For 11 crystals that contain cadmium, we calculated the formation energy, density and density of states near the Fermi level with LDA, using CP2K. The results are collected in the table below. The mean atomic mass listed alongside is simply derived from each formula.

```json
[
  {"crystal": "Cd2SnSeS2", "structure": "Imm2", "formation energy (eV/atom)": -0.507, "density (g/cm³)": 6.283, "DOS within 0.2 eV of the Fermi level (states/eV per atom)": 0.17, "mean atomic mass (u)": 81.1},
  {"crystal": "Cd2Si2Sb3I3", "structure": "Cm", "formation energy (eV/atom)": -0.174, "density (g/cm³)": 6.099, "DOS within 0.2 eV of the Fermi level (states/eV per atom)": 0.36, "mean atomic mass (u)": 102.7},
  {"crystal": "LaCd4", "structure": "I4/mmm", "formation energy (eV/atom)": -0.273, "density (g/cm³)": 8.072, "DOS within 0.2 eV of the Fermi level (states/eV per atom)": 0.73, "mean atomic mass (u)": 117.7},
  {"crystal": "Mg2CdH6", "structure": "Fm-3m", "formation energy (eV/atom)": 0.228, "density (g/cm³)": 3.386, "DOS within 0.2 eV of the Fermi level (states/eV per atom)": 0.10, "mean atomic mass (u)": 18.6},
  {"crystal": "CdSiP2", "structure": "P3m1", "formation energy (eV/atom)": 0.027, "density (g/cm³)": 4.024, "DOS within 0.2 eV of the Fermi level (states/eV per atom)": 0.34, "mean atomic mass (u)": 50.6},
  {"crystal": "Cd2SeS", "structure": "P4/mmm", "formation energy (eV/atom)": -0.507, "density (g/cm³)": 6.731, "DOS within 0.2 eV of the Fermi level (states/eV per atom)": 0.25, "mean atomic mass (u)": 84.0},
  {"crystal": "CdSiN2", "structure": "P-6m2", "formation energy (eV/atom)": 0.761, "density (g/cm³)": 5.052, "DOS within 0.2 eV of the Fermi level (states/eV per atom)": 0.40, "mean atomic mass (u)": 42.1},
  {"crystal": "CdCoTe2", "structure": "R3m", "formation energy (eV/atom)": 0.074, "density (g/cm³)": 6.443, "DOS within 0.2 eV of the Fermi level (states/eV per atom)": 0.83, "mean atomic mass (u)": 106.6},
  {"crystal": "Cd2Si2P3I3", "structure": "Cm", "formation energy (eV/atom)": -0.202, "density (g/cm³)": 5.276, "DOS within 0.2 eV of the Fermi level (states/eV per atom)": 0.24, "mean atomic mass (u)": 75.5},
  {"crystal": "CdTe2C", "structure": "R3m", "formation energy (eV/atom)": 0.908, "density (g/cm³)": 6.758, "DOS within 0.2 eV of the Fermi level (states/eV per atom)": 0.44, "mean atomic mass (u)": 94.9},
  {"crystal": "CdSn3S4", "structure": "Pm-3m", "formation energy (eV/atom)": -0.498, "density (g/cm³)": 5.596, "DOS within 0.2 eV of the Fermi level (states/eV per atom)": 0.16, "mean atomic mass (u)": 74.6}
]
```

Looking at the density of states near the Fermi level, the largest value belongs to CdCoTe2 (0.83 states/eV per atom) and the smallest to Mg2CdH6 (0.10 states/eV per atom). The mean atomic mass and the density of states near the Fermi level largely go together in this set: a higher mean atomic mass usually comes with a higher density of states near the Fermi level.

One departure concerns Cd2SnSeS2 and CdSiN2. With 81.1 u, Cd2SnSeS2 has a higher mean atomic mass than CdSiN2 with 42.1 u, but its density of states near the Fermi level is lower: 0.17 states/eV per atom compared with 0.40 states/eV per atom. The mean density of states near the Fermi level is 0.19 states/eV per atom among the 3 entries that contain sulfur and 0.43 states/eV per atom among those that do not.